Calculated minimum direct gaps of crystals that contain potassium

The table lists the minimum direct gaps of 10 crystals that contain potassium, calculated with GLLB-SC in GPAW. The crystal structures were relaxed beforehand with PBE. Mean atomic mass is taken from the formula, not from the calculations.

| crystal | structure | minimum direct gap (eV) | mean atomic mass (u) |
|---|---|---|---|
| Cs2KInF6 | Fm-3m | 10.02 | 53.4 |
| KTaO3 | Cmcm | 6.85 | 53.6 |
| KNbO3 | R3m | 5.41 | 36.0 |
| KNaTe2H2 | Pm | 4.53 | 53.2 |
| K2TaNbO6 | P4mm | 4.35 | 44.8 |
| KCdCO3F | P-6m2 | 4.19 | 32.9 |
| KScSn2O6 | Pmm2 | 3.63 | 41.7 |
| KSrHfBiO6 | F-43m | 3.02 | 61.0 |
| K2BaSi4 | Ima2 | 2.46 | 46.8 |
| K2AgBi | Cmcm | 2.21 | 98.8 |

For Cs2KInF6 the minimum direct gap is 10.02 eV, the largest minimum direct gap listed. For K2AgBi it is 2.21 eV, the smallest minimum direct gap listed. Across these crystals, the minimum direct gap does not follow the mean atomic mass in any clear way. The mean atomic mass of Cs2KInF6 and of KTaO3 is almost equal, 53.4 u against 53.6 u. The minimum direct gap is not: 10.02 eV against 6.85 eV.